This memo covers 12 films with (11-20) faces that contain phosphorus. For each, ionisation energy, electron affinity and band gap were calculated with PBE+D4, using CP2K. Structures were not relaxed in these runs. They had been relaxed earlier with PBE.

| crystal | crystal structure | film | ionisation energy (eV) | electron affinity (eV) | band gap (eV) |
|---|---|---|---|---|---|
| BaMg2P2(11-20) | P-3m1 | 8.8 Å | 4.20 | 2.7 | 1.488 |
| Ga2SbP(11-20) | R3m | 8.3 Å | 4.85 | 3.9 | 0.923 |
| In2AsP(11-20) | R3m | 8.6 Å | 5.02 | 4.0 | 1.016 |
| Al8SbAs4P2N(11-20) | – | 8 Å, N at the surface | 5.26 | 4.0 | 1.245 |
| GaBPN(11-20) | R3m | 6.4 Å | 5.27 | 4.0 | 1.254 |
| AlGaPN(11-20) | R3m | 7.0 Å | 4.81 | 4.1 | 0.684 |
| GaInAsP(11-20) | R3m | 10.3 Å | 5.08 | 4.1 | 0.948 |
| Al8BiSbAs4P2(11-20) | – | 8 Å, Bi at the surface | 5.09 | 4.2 | 0.934 |
| Al5As3P2(11-20) | R3m | 8.0 Å | 5.44 | 4.2 | 1.274 |
| Al4SbAs2P(11-20) | – | 8 Å, Sb at the surface | 5.26 | 4.3 | 0.983 |
| Al4GaP5(11-20) | R3m | 7.8 Å | 5.89 | 4.5 | 1.439 |
| CuSi2P3(11-20) | P3m1 | 3.7 Å | 5.50 | 4.7 | 0.847 |

The ionisation energy of Al4GaP5(11-20) is the highest in the set (5.89 eV). The ionisation energy of BaMg2P2(11-20) is the lowest (4.20 eV). Crystals with a higher ionisation energy mostly have a larger electron affinity as well. Compare GaBPN(11-20) and Al8BiSbAs4P2(11-20). Ionisation energy: 5.27 eV and 5.09 eV. Electron affinity: 4.0 eV and 4.2 eV. So GaBPN(11-20) has the higher ionisation energy but the smaller electron affinity.